## Crystals that contain fluorine: computed band gap and volume per atom

The table lists the band gap and volume per atom of 11 crystals that contain fluorine, which we calculate with PBE+U in SIESTA. The column for the mean atomic mass follows from each formula and needs no calculation.

```
crystal       structure  band gap (eV)  volume per atom (Å³)  mean atomic mass (u)
Cs2CuSbF6        P4/mmm           0.33                20.568                  56.5
Rb3RuF6          I4/mmm           0.22                20.337                  47.1
Rb2NiF6           Fm-3m           2.29                16.782                  38.2
ZrNiF6            Fm-3m           5.40                16.694                  33.0
ZrZnF6            Fm-3m           6.49                16.659                  33.8
RbKNiF6           F-43m           2.26                15.934                  33.0
CrF2             P2_1/c           2.02                13.739                  30.0
MnF2             rutile           3.69                13.454                  31.0
VF2              rutile           1.97                13.279                  29.6
ZrNF       half-Heusler           3.11                11.843                  41.4
LiCrF4         I4_1/amd           1.84                11.483                  22.5
```

The band gap is largest for ZrZnF6, at 6.49 eV, and smallest for Rb3RuF6, at 0.22 eV. Comparing the band gap with the volume per atom, we see no consistent pattern. Averaging over the 3 crystals that contain zirconium, we obtain a band gap of 5.00 eV. The remaining crystals average 1.83 eV.